### A computational survey of minimum direct gaps in crystals of four elements

This table collects revPBE results for the minimum direct gaps of 9 crystals of four elements. I performed the calculations with GPAW 26.7.0. Before these calculations, I relaxed the crystal structures with a different method, PBEsol. The mean atomic mass in the table is not a result of the calculations but follows directly from each formula.

```
crystal,structure,minimum direct gap (eV),mean atomic mass (u)
ScAl2GaN4,Pm,3.452,28.08
Ba2NbBiO6,Pmm2,2.346,67.25
Al3Ga2AsP4,Cm,2.027,41.92
Cs2AlInH6,Fm-3m,1.345,41.37
GaInBN3,Cm,1.323,39.56
Sc3AlIn2N6,P3m1,1.304,39.63
AlGa4InN6,P3m1,1.111,42.06
BaTiFe2O6,R3,0.861,39.29
Fe2SbAsS2,P-1,0.709,62.08
```

I find no clear relation between the minimum direct gap and the mean atomic mass in this set. I find the largest minimum direct gap for ScAl2GaN4 and the smallest for Fe2SbAsS2, at 3.452 eV and 0.709 eV respectively.

The calculations say nothing about whether each of these crystals can be produced, and some have so far only been described on paper.